### Density of states near the Fermi level, maximum atomic spin moment and distance to the site's neighbours across point defects in crystals that contain copper

The table lists density of states near the Fermi level, maximum atomic spin moment and distance to the site's neighbours for 13 point defects in crystals that contain copper. All values were calculated with r2SCAN in the unnamed code.

```
crystal,crystal structure,defect,DOS within 0.4 eV of the Fermi level (states/eV per atom),max. spin moment of an atom (μB),mean distance to neighbours (Å)
CuAsS,Pnma,"Fe-doped, cell of 24 atoms",0.10,2.728,2.298
LuCu2O4,I4_1/a,"Cd-doped, cell of 28 atoms",0.13,0.582,2.185
Cu4O3,I4_1/amd,"Cl-doped, cell of 28 atoms",0.26,0.612,2.158
Cu3Sn,P6_3/mmc,5.56% Mn,0.28,3.914,2.726
CuAu,P4/mmm,"Mn-doped, cell of 32 atoms",0.28,4.276,2.778
Cu,fcc,6.25% V,0.38,2.097,2.568
Cu3Pt,Cu3Au type,"Co-doped, cell of 32 atoms",0.43,1.936,2.564
TiAlCu2,Heusler,25% V,0.44,2.184,2.605
NiCu3,Fm-3m,"Mn-doped, cell of 32 atoms",0.46,3.849,2.494
Co3CuN,Pm-3m,"B-doped, cell of 40 atoms",0.52,1.682,1.885
Ni4CuAuSn2,R-3m,25% Fe,0.61,2.626,2.785
NbCuPd6,P4/mmm,"Fe-doped, cell of 32 atoms",0.64,3.663,2.747
CuPd,CsCl type,"Ni-doped, cell of 32 atoms",0.91,0.708,2.510
```

No crystal in the table exceeds Mn-doped CuAu in maximum atomic spin moment, at 4.276 μB. None falls below Cd-doped LuCu2O4, at 0.582 μB. Where the distance to the site's neighbours is larger, the maximum atomic spin moment is mostly larger too. Compare TiAlCu2 with 25% V with Mn-doped NiCu3. The distance to the site's neighbours is 2.605 Å for TiAlCu2 with 25% V and 2.494 Å for Mn-doped NiCu3. The maximum atomic spin moment is 2.184 μB and 3.849 μB. So TiAlCu2 with 25% V has the larger distance to the site's neighbours and yet the smaller maximum atomic spin moment.